Crystals that contain gallium: Fermi velocity and volume per atom

Calculations with r2SCAN, performed in GPAW, yield the Fermi velocity and volume per atom of the 21 crystals that contain gallium listed below.

| crystal | structure | mean Fermi velocity (×10⁵ m/s) | volume per atom (Å³) |
|---|---|---|---|
| GaN | WC type | 5.0 | 9.98 |
| VGaNi2 | Heusler | 2.7 | 11.92 |
| Li2GaIr | F-43m | 8.7 | 13.20 |
| Li2GaRh | F-43m | 8.2 | 13.20 |
| Li2GaPt | F-43m | 9.1 | 13.69 |
| MgGaCu2 | I-4m2 | 9.2 | 14.07 |
| GaBAs2 | R-3m | 10.2 | 15.56 |
| Ga2Cu | antifluorite | 13.0 | 15.91 |
| NbGa2 | P6/mmm | 4.6 | 15.97 |
| ScGa3 | Cu3Au type | 6.3 | 16.97 |
| ScGaAg2 | Heusler | 6.7 | 17.54 |
| GaAlAs2 | P-3m1 | 6.9 | 18.72 |
| GaAs | rock salt | 9.3 | 18.94 |
| Ga2TeS | R-3m | 8.6 | 21.31 |
| GaGe | zinc blende | 7.9 | 23.43 |
| Ga2Pb | CdI2 type | 13.0 | 23.54 |
| GaAgTeSe | P4mm | 6.8 | 23.55 |
| NaGaTeSe | P4mm | 8.2 | 24.58 |
| GaSb | P4/mmm | 10.0 | 25.22 |
| GaInBi2 | P4/mmm | 10.2 | 27.32 |
| GaTlTeSe | P4mm | 7.1 | 27.50 |

A similar volume per atom does not imply a similar Fermi velocity. For Ga2Cu and NbGa2 the volume per atom is 15.91 Å³ and 15.97 Å³, while the Fermi velocity is 13.0 ×10⁵ m/s and 4.6 ×10⁵ m/s. For the crystals in the table, the Fermi velocity does not follow the volume per atom in any evident way.